Calculated effective electron mass, effective hole mass and band gap for crystals that contain zinc

Take 11 crystals that contain zinc. Their effective electron mass, effective hole mass and band gap were worked out with GLLB-SC in GPAW, and that is what the table shows. All crystal structures had been relaxed with PBEsol before these calculations were run. We didn't calculate the mean atomic mass. You can read it off the chemical formula.

```
crystal,structure,electron mass (mₑ),hole mass (mₑ),mean atomic mass (u),band gap (eV)
Zn5HgTe5S,Cm,0.1,0.2,99.80,1.11
ZnPbSe2,P3m1,0.4,0.5,107.63,1.34
Zn3WN4,Pmc2_1,0.9,1.7,54.50,1.52
ZnHgPbS3,P3m1,0.2,0.5,94.89,1.89
Zn3Te2S,I-4m2,0.1,0.3,80.57,1.94
Zn4TeSe2S,Pmm2,0.1,0.3,72.39,2.04
MgZnHgS3,P3m1,0.2,0.5,64.41,2.12
Zn3Cd3SeS5,P3m1,0.2,0.4,64.39,2.39
MgZnTeSe,R3m,0.1,0.3,74.06,2.87
MgZn3O4,P3m1,0.3,0.8,35.56,3.00
MgZn2O3,I-4m2,0.3,0.9,33.84,3.47
```

If you sort by band gap, the mean atomic masses tend to drop as you go, so a larger band gap mostly goes with a lower mean atomic mass. Compare MgZnTeSe with Zn3WN4. The band gap is larger for MgZnTeSe (2.87 eV against 1.52 eV), but the mean atomic mass of MgZnTeSe is higher (74.06 u against 54.50 u). Of all the crystals here, the band gap is largest for MgZn2O3 (3.47 eV) and smallest for Zn5HgTe5S (1.11 eV). Averaged over the 4 crystals that contain magnesium, the band gap is 2.87 eV. For the remaining ones it is 1.75 eV.